# Crystals of three elements compared by formation energy and volume per atom

We calculated the formation energy and volume per atom of 6 crystals of three elements with PBE. The calculations used VASP. The table gives the results.

| crystal | formation energy (eV/atom) | volume per atom (Å³) |
|---|---|---|
| Cd3BiAs (Cmme) | 0.09 | 29.87 |
| Mn3W2As4 (P6_3/mmc) | 0.07 | 17.03 |
| SnSb2Te4 (I-4m2) | −0.08 | 34.34 |
| Tm2Fe17B3 (R-3m) | −0.10 | 12.32 |
| ScCo4Si (P-6m2) | −0.34 | 12.97 |
| MgV2O4 (Imma) | −2.36 | 10.73 |

In most cases, a higher formation energy goes with a larger volume per atom. An exception is Cd3BiAs. Its formation energy of 0.09 eV/atom is higher than the −0.08 eV/atom of SnSb2Te4. Its volume per atom of 29.87 Å³ is smaller than the 34.34 Å³ of SnSb2Te4. For formation energy, Cd3BiAs stands at the top with 0.09 eV/atom. MgV2O4 stands at the bottom with −2.36 eV/atom.